### Transverse speed of sound, elastic constant C44, formation energy and band gap across crystals of space group R-3m

Below are calculated transverse speed of sound, elastic constant C44, formation energy and band gap for 8 crystals of space group R-3m. Method: PBEsol, program: ABINIT.

```
crystal,transverse speed of sound (km/s),C44 (GPa),formation energy (eV/atom),band gap (eV)
ScAlN2,6.199,147.36,-1.6888,0.69
ScAlIn2N4,4.207,100.54,-0.6982,1.73
ScInN2,4.093,85.53,-0.9489,1.84
ScGaN2,4.280,84.54,-1.1233,1.37
Sc4C3,3.516,53.18,-0.3325,0.18
CaPbF4,2.182,36.56,-3.1719,4.52
MgZnSe2,2.524,32.17,-0.8094,0.27
CdPbSe2,1.774,30.14,-0.5020,0.28
```

Elastic constant C44 and transverse speed of sound tend to move together here. The crystals with a higher elastic constant C44 mostly show a higher transverse speed of sound. Compare ScAlIn2N4 and ScGaN2: ScAlIn2N4 has an elastic constant C44 of 100.54 GPa and ScGaN2 one of 84.54 GPa, so ScAlIn2N4 has the higher elastic constant C44. Its transverse speed of sound is lower, though: 4.207 km/s for ScAlIn2N4, 4.280 km/s for ScGaN2.

Of all the crystals here, CdPbSe2 has the lowest transverse speed of sound, 1.774 km/s, and ScAlN2 the highest, 6.199 km/s. Going down the group in ScAlN2 6.199 km/s, ScGaN2 4.280 km/s, ScInN2 4.093 km/s, the transverse speed of sound falls at each step. Mean transverse speed of sound: 4.459 km/s for the 5 crystals that contain scandium, 2.160 km/s for all others.